Computed formation energy and lattice parameter a for a set of crystals of space group I4/mmm that contain hafnium

We calculated the formation energy and lattice parameter a of 9 crystals of space group I4/mmm that contain hafnium with PBEsol, using CP2K, and collect the results in the table below.

| crystal | formation energy (eV/atom) | a (Å) |
|---|---|---|
| Hf3Ti2O10 | -3.3367 | 3.4827 |
| Hf2TiP2O | -1.5359 | 3.5534 |
| Sr4Hf3O10 | -3.4393 | 4.0855 |
| LiHf2 | 0.1867 | 3.1466 |
| Hf3Nb2S10 | -1.0867 | 4.3056 |
| Hf3Nb2Se10 | -0.7221 | 4.5530 |
| Hf2Pb3O7 | -2.3867 | 4.0991 |
| HfSi2 | -0.4494 | 3.2507 |
| Sr2HfO4 | -3.3071 | 4.0590 |

The formation energy does not follow the lattice parameter a in any clear way across the table. The largest lattice parameter a in the table belongs to Hf3Nb2Se10 (4.5530 Å) and the smallest lattice parameter a to LiHf2 (3.1466 Å).